The table lists the Young's modulus, elastic constant C44 and longitudinal speed of sound of 12 crystals that contain gold, calculated with PBEsol in the unnamed plane-wave code.

```
crystal        structure  Young's modulus (GPa)  C44 (GPa)  longitudinal speed of sound (km/s)
CdAu2SiTe4         I-42m                   44.4      23.56                               3.258
AlAuTe2            I-42d                   53.4      26.87                               3.515
Ag2AuSn            P-3m1                   62.8      29.34                               3.326
Ga2Au          CdI2 type                   71.7      45.26                               3.293
InCuAu2           P4/mmm                   73.8      45.18                               3.478
InAuPd2             P3m1                   73.9      42.37                               3.695
InAgAu2            I-4m2                   74.5      33.86                               3.374
AuPt              P4/mmm                  109.7      47.53                               3.692
Al2Au          CdI2 type                  117.8      75.82                               4.410
ScAuGe      half-Heusler                  118.2      60.84                               4.380
Sc3AuRu2          P4/mmm                  152.8      54.51                               4.991
InNi2Au           P4/mmm                  178.5      98.15                               4.547
```

The highest elastic constant C44 in the table belongs to InNi2Au (98.15 GPa), the lowest to CdAu2SiTe4 (23.56 GPa). The tendency is clear but not strict: a higher Young's modulus usually means a higher elastic constant C44. An exception: InAgAu2, with Young's modulus 74.5 GPa, has an elastic constant C44 of 33.86 GPa, while Ga2Au, with Young's modulus 71.7 GPa, has 45.26 GPa. So InAgAu2 has the higher Young's modulus, but its elastic constant C44 is lower.